For 7 films that contain magnesium, the table gives the mean nearest-neighbour distance and work function obtained from PBEsol calculations in VASP.

```
crystal                              film  mean nearest-neighbour distance (Å)  work function (eV)
Li5Mg6Al9(111)    12 Å, Mg at the surface                               2.7795                3.89
CaMgN(11-20)       7 Å, Mg at the surface                               2.0825                3.10
MgCd2Ag9(111)      7 Å, Cd at the surface                               2.8772                4.49
La3Mg(111)        12 Å, La at the surface                               3.4308                3.19
Mg2Cd3Ag3(111)     9 Å, Cd at the surface                               2.8605                4.26
Mg6CdAu(10-11)     7 Å, Au at the surface                               2.7972                3.79
Mg2Sc3B10(11-20)   8 Å, Mg at the surface                               1.9413                4.45
```

Among these crystals, La3Mg(111) has the largest mean nearest-neighbour distance, at 3.4308 Å, while Mg2Sc3B10(11-20) has the smallest, at 1.9413 Å. In this table, the mean nearest-neighbour distance and the work function show no clear relation.